Crystals that contain bromine: band gaps

Below are 7 crystals that contain bromine. Their band gaps were calculated with PBE0. The program was the unnamed code. Unlike the other values, the mean atomic mass is fixed by the formula.

| crystal | mean atomic mass (u) | band gap (eV) |
|---|---|---|
| BaBrF (P4/nmm) | 78.74 | 6.8 |
| BiTeBr (P3m1) | 138.83 | 2.4 |
| RbBr (rock salt) | 82.69 | 6.2 |
| LiBr (rock salt) | 43.42 | 6.9 |
| LaBr3 (P6_3/m) | 94.66 | 5.4 |
| CrBr2 (C2/m) | 70.60 | 3.8 |
| MgBr2 (CdI2 type) | 61.37 | 6.2 |

Crystals with a higher mean atomic mass mostly have a smaller band gap. Compare RbBr with CrBr2. RbBr has a mean atomic mass of 82.69 u, CrBr2 one of 70.60 u. Still, RbBr has a larger band gap, with 6.2 eV against 3.8 eV. The largest band gap in the table belongs to LiBr, at 6.9 eV. The smallest belongs to BiTeBr, at 2.4 eV.